For 13 crystals that contain sulfur we have calculated the density and volume per atom with PET-OMat-S, using UPET 0.3.1, and the results are collected in the following table. The mean atomic mass listed in the table follows from the formula of each crystal and does not depend on the calculations.

\begin{tabular}{lrrrr}
\hline
crystal & structure & density (g/cm³) & mean atomic mass (u) & volume per atom (Å³) \\
\hline
MgSO4 & I-4 & 1.86 & 20.06 & 17.87 \\
Na3BS3 & C2/c & 1.97 & 25.14 & 21.22 \\
Mg5ZnS6 & P31m & 2.32 & 31.61 & 22.61 \\
ZrCS & C2/m & 4.98 & 45.10 & 15.05 \\
MnZnS2 & P3m1 & 3.60 & 46.11 & 21.27 \\
SnPS3 & P2\_1/c & 3.37 & 49.17 & 24.22 \\
MgCdS2 & R3m & 3.39 & 50.21 & 24.60 \\
CdZnS2 & Pm & 4.35 & 60.48 & 23.08 \\
ScRh6C2S2 & Pm & 8.22 & 68.23 & 13.79 \\
InAuS2 & I-42d & 6.28 & 93.98 & 24.86 \\
LuTaS2 & P-6m2 & 8.29 & 105.01 & 21.04 \\
AuBiS2 & R-3m & 8.83 & 117.52 & 22.09 \\
HgSnTeS & P4/mmm & 7.18 & 119.74 & 27.68 \\
\hline
\end{tabular}

The table suggests that the density generally follows the mean atomic mass: crystals whose mean atomic mass is higher mostly have a density that is higher too. The tendency does not hold for MgCdS2 and ZrCS. With a higher mean atomic mass (50.21 u against 45.10 u), MgCdS2 still has a lower density (3.39 g/cm³ against 4.98 g/cm³). The atoms of MgCdS2 occupy more room than those of ZrCS, at 24.60 Å³ per atom against 15.05 Å³. Because density equals mean atomic mass divided by volume per atom, this is why MgCdS2 is less dense even though its atoms are heavier. The 3 crystals that contain magnesium have a mean density of 2.52 g/cm³, while the remaining ones average 5.71 g/cm³. The density ranges from 1.86 g/cm³ for MgSO4 up to 8.83 g/cm³ for AuBiS2.